Poisson's ratio and density computed for crystals with the antifluorite structure

This table contains calculated values of Poisson's ratio and density for 7 crystals with the antifluorite structure. The calculations used SevenNet-l3i5 and were carried out in SevenNet.

| crystal | Poisson's ratio | density (g/cm³) |
|---|---|---|
| Ca2Si | 0.2691 | 1.950 |
| Mg2Si | 0.3103 | 1.980 |
| Sr2Si | 0.2855 | 2.970 |
| Ba2Si | 0.3413 | 3.819 |
| Ti2Ni | 0.4316 | 5.181 |
| Al2Au | 0.4045 | 7.479 |
| Ga2Au | 0.4713 | 9.300 |

Poisson's ratio ranges from 0.2691 for Ca2Si to 0.4713 for Ga2Au. The data show a tendency for a higher Poisson's ratio to go with a higher density.

Mg2Si and Sr2Si deviate from this tendency. Mg2Si has the higher Poisson's ratio of the two (0.3103 against 0.2855), yet its density is lower than that of Sr2Si (1.980 g/cm³ against 2.970 g/cm³). Series with one element varied down a group: Mg2Si 0.3103, Ca2Si 0.2691, Sr2Si 0.2855, Ba2Si 0.3413. The Poisson's ratio is not monotonic in this series.